Calculated values of gap between filled and empty levels and maximum atomic spin moment across point defects in crystals that contain aluminium

Using PBEsol0 as implemented in VASP 6.6.1, we computed the gap between filled and empty levels and maximum atomic spin moment of 8 point defects in crystals that contain aluminium. The table below summarizes these values. Before these calculations, the structures had been relaxed with PBE.

```json
[
  {"crystal": "InAlN2", "crystal structure": "P3m1", "defect": "6.25% C", "gap between filled and empty levels (eV)": 1.6, "max. spin moment of an atom (μB)": 0.32},
  {"crystal": "YScAl4N6", "crystal structure": "Cm", "defect": "16.7% C", "gap between filled and empty levels (eV)": 1.5, "max. spin moment of an atom (μB)": 0.35},
  {"crystal": "AlGaO3", "crystal structure": "Cm", "defect": "Ga vacancy (6-fold site), cell of 29 atoms", "gap between filled and empty levels (eV)": 1.4, "max. spin moment of an atom (μB)": 0.68},
  {"crystal": "Al3Ga2InN6", "crystal structure": "P3m1", "defect": "Al interstitial, cell of 49 atoms", "gap between filled and empty levels (eV)": 1.1, "max. spin moment of an atom (μB)": 0.13},
  {"crystal": "Al2AsP", "crystal structure": "R3m", "defect": "Al vacancy (next to 4 P), cell of 31 atoms", "gap between filled and empty levels (eV)": 1.1, "max. spin moment of an atom (μB)": 0.27},
  {"crystal": "AlGaInAs3", "crystal structure": "Cm", "defect": "As vacancy (next to 2 Al, 1 Ga and 1 In), cell of 35 atoms", "gap between filled and empty levels (eV)": 1.0, "max. spin moment of an atom (μB)": 0.16},
  {"crystal": "AlIn2SbAs2", "crystal structure": "Imm2", "defect": "Sb vacancy, cell of 29 atoms", "gap between filled and empty levels (eV)": 0.5, "max. spin moment of an atom (μB)": 0.04},
  {"crystal": "Al2SbAs", "crystal structure": "P3m1", "defect": "Te-doped, cell of 36 atoms", "gap between filled and empty levels (eV)": 0.2, "max. spin moment of an atom (μB)": 0.04}
]
```

In general, the gap between filled and empty levels is larger where the maximum atomic spin moment is larger, although the trend is not strict. Compare the Ga vacancy in AlGaO3 with InAlN2 with 6.25% C. The maximum atomic spin moment is larger for the Ga vacancy in AlGaO3 (0.68 μB against 0.32 μB), but the gap between filled and empty levels of the Ga vacancy in AlGaO3 is smaller (1.4 eV against 1.6 eV). Of the entries, 4 crystals contain arsenic, and their mean maximum atomic spin moment is 0.13 μB, whereas the remaining crystals average 0.37 μB.